Computed volume per atom and density for a set of crystals of two elements

Calculations with PBEint in GPAW provide the volume per atom and density of 7 crystals of two elements, which are set out in the table below. The column of mean atomic masses stands apart from the rest, as these values follow from the formula rather than from the calculations.

| crystal | structure | mean atomic mass (u) | volume per atom (Å³) | density (g/cm³) |
|---|---|---|---|---|
| HfS2 | CdI2 type | 80.87 | 23.2 | 5.799 |
| MnS | wurtzite | 43.50 | 21.9 | 3.294 |
| MoSe2 | P6_3/mmc | 84.63 | 21.4 | 6.579 |
| AlNi | CsCl type | 42.84 | 12.0 | 5.950 |
| GaN | wurtzite | 41.87 | 11.9 | 5.827 |
| AlN | wurtzite | 20.49 | 10.6 | 3.211 |
| LiF | rock salt | 12.97 | 8.2 | 2.636 |

Looking across the table, the mean atomic mass is mostly higher where the density is higher, even if this does not hold for every pair of crystals. The comparison between AlNi and HfS2 does not fit this picture. The density of AlNi is 5.950 g/cm³, higher than the 5.799 g/cm³ of HfS2, but the mean atomic mass of AlNi is lower, at 42.84 u compared with 80.87 u.